## Comparing point defects in crystals that contain aluminium by outward shift of the neighbours and maximum shift of a host atom

The table below lists the outward shift of the neighbours and maximum shift of a host atom of 9 point defects in crystals that contain aluminium, all calculated with PET-MAD-S 1.6 in UPET.

| crystal | crystal structure | defect | mean outward shift of neighbours (Å) | max. shift of a host atom (Å) |
|---|---|---|---|---|
| Al3SbAs2 | P3m1 | As-on-Sb antisite, cell of 54 atoms | −0.1 | 0.136 |
| BaAl4 | I4/mmm | Ba vacancy, cell of 24 atoms | 0.0 | 0.048 |
| TiNb3Al2C2 | P3m1 | Ti vacancy, cell of 31 atoms | 0.1 | 0.084 |
| Al2BiSb | P-4m2 | Al vacancy, cell of 31 atoms | −0.3 | 0.364 |
| Al3Pt2 | P-3m1 | Al vacancy (6-fold site), cell of 29 atoms | 0.0 | 0.040 |
| MgAl2 | P-3m1 | Mg vacancy, cell of 23 atoms | 0.0 | 0.049 |
| AlIr | P3m1 | Ir vacancy (site 1 of 4), −3% biaxial strain in the (0001) plane, cell of 31 atoms | 0.0 | 0.186 |
| Li2AlPd | F-43m | Pd-on-Al antisite, cell of 32 atoms | 0.0 | 0.124 |
| AlGa2Sb3 | P3m1 | Al vacancy, cell of 23 atoms | −0.2 | 0.270 |

Looking down the column, the Al vacancy in Al2BiSb has the largest maximum shift of a host atom in the table (0.364 Å), while the Al vacancy in Al3Pt2 has the smallest (0.040 Å). Next, compare maximum shift of a host atom and outward shift of the neighbours. In this table, a larger maximum shift of a host atom usually goes along with a smaller outward shift of the neighbours. Looking closely, the Ti vacancy in TiNb3Al2C2 and the Al vacancy in Al3Pt2 do not fit the pattern. The maximum shift of a host atom is 0.084 Å for the Ti vacancy in TiNb3Al2C2 and 0.040 Å for the Al vacancy in Al3Pt2, while the outward shift of the neighbours is 0.1 Å for the Ti vacancy in TiNb3Al2C2 and 0.0 Å for the Al vacancy in Al3Pt2, so the outward shift of the neighbours of the Ti vacancy in TiNb3Al2C2 is larger.